Crystals that contain oxygen: band gap and volume per atom

The band gap and volume per atom below were calculated for 14 crystals that contain oxygen with PBE+D3, using CP2K. Unlike the other columns, mean atomic mass is taken from the formula rather than calculated.

```
crystal      structure  band gap (eV)  volume per atom (Å³)  mean atomic mass (u)
BaPbSO2         P4/mmm           0.00                  21.0                 81.72
Ag4Te6CO         P-62m           0.00                  24.6                102.09
Zn3CdHg2O6          Cm           0.00                  14.7                 67.14
MgCd5O6             Cm           0.15                  16.1                 56.86
Li2Mg2Pb2O5      P-3m1           0.29                  12.2                 50.63
ZnSn3O4           Amm2           0.92                  18.1                 60.69
ZnGeO3             R3c           1.18                  10.0                 37.20
AlGaIn2O6        P-6m2           1.58                  11.6                 42.23
LuGa2InO6        P-3m1           1.58                  12.1                 52.52
CdCO3             R-3c           2.70                  11.9                 34.48
Ca2OF2            Cmmm           2.93                  14.8                 26.83
La2AlGaO6          R-3           4.40                  11.6                 47.05
SrCO3             Pnma           4.46                  13.4                 29.53
LiH2BrO           Cmcm           4.51                  12.4                 20.97
```

The mean atomic mass is mostly lower where the band gap is larger. Compare La2AlGaO6 with ZnGeO3. With 4.40 eV, La2AlGaO6 has the larger band gap (against 1.18 eV), yet its mean atomic mass of 47.05 u is higher than the 37.20 u of ZnGeO3. Band gaps from PBE+D3 are usually smaller than measured ones.